### Calculated values of minimum direct gaps, crystals of four elements

The table lists the minimum direct gaps of 11 crystals of four elements, calculated with RPBE in SIESTA. The calculations use geometries relaxed earlier with r2SCAN. The mean atomic mass is computed from the formula and is not an output of the calculations.

| crystal | structure | mean atomic mass (u) | minimum direct gap (eV) |
|---|---|---|---|
| Hf3SnPb2O9 | P-3m1 | 81 | 2.26 |
| Zr3SnPb2O9 | P-3m1 | 63 | 2.32 |
| CaHfAl2O6 | P4/mmm | 37 | 2.97 |
| Al4As2PN | Cm | 38 | 0.17 |
| YSc4GaN6 | Cmmm | 35 | 0.41 |
| ZrHf2SnO8 | R3m | 58 | 3.13 |
| SrHfAl2O6 | P4/mmm | 42 | 2.84 |
| Al4SbAs2P | I-4 | 51 | 1.22 |
| SrCd2AsP | P4mm | 84 | 0.89 |
| LaZrNO2 | Pmma | 55 | 1.45 |
| Al2GaSbAs2 | I-4m2 | 66 | 1.15 |

The data give no clear connection between mean atomic mass and minimum direct gap. Crystals that contain oxygen, 6 in total, average 2.50 eV in minimum direct gap, compared with 0.77 eV for the remaining ones.